For 12 crystals of space group I-42m that contain selenium, we calculated density, lattice parameter a and formation energy with r2SCAN as implemented in GPAW 26.7.0, and the results are collected below.

| crystal | density (g/cm³) | a (Å) | formation energy (eV/atom) |
|---|---|---|---|
| GaAgHg2Se4 | 6.804 | 6.10 | −0.41 |
| MgAu2GeSe4 | 6.524 | 5.88 | −0.39 |
| InCd2AuSe4 | 6.272 | 6.12 | −0.56 |
| Cu2ZnSnSe4 | 5.628 | 5.69 | −0.47 |
| Cu3AsSe4 | 5.607 | 5.58 | −0.19 |
| GaCd2CuSe4 | 5.555 | 5.84 | −0.65 |
| ZrZnCu2Se4 | 5.387 | 5.74 | −0.77 |
| TiCdCu2Se4 | 5.367 | 5.77 | −0.70 |
| MgCu2GeSe4 | 4.937 | 5.73 | −0.58 |
| CaCu2GeSe4 | 4.797 | 6.17 | −0.73 |
| Li2AgPSe4 | 4.160 | 5.90 | −0.64 |
| Li2MgGeSe4 | 3.670 | 5.74 | −1.05 |

The highest formation energy in the table belongs to Cu3AsSe4 (−0.19 eV/atom), the lowest to Li2MgGeSe4 (−1.05 eV/atom). On the whole, the density follows the formation energy: a crystal with a higher formation energy usually has a higher density. The tendency does not hold for Li2AgPSe4 compared with ZrZnCu2Se4. Although the formation energy of Li2AgPSe4 is higher, at −0.64 eV/atom against −0.77 eV/atom, its density of 4.160 g/cm³ is lower than the 5.387 g/cm³ of ZrZnCu2Se4. GaCd2CuSe4 and Li2AgPSe4 have nearly the same formation energy (−0.65 eV/atom and −0.64 eV/atom), but clearly different densities: 5.555 g/cm³ against 4.160 g/cm³.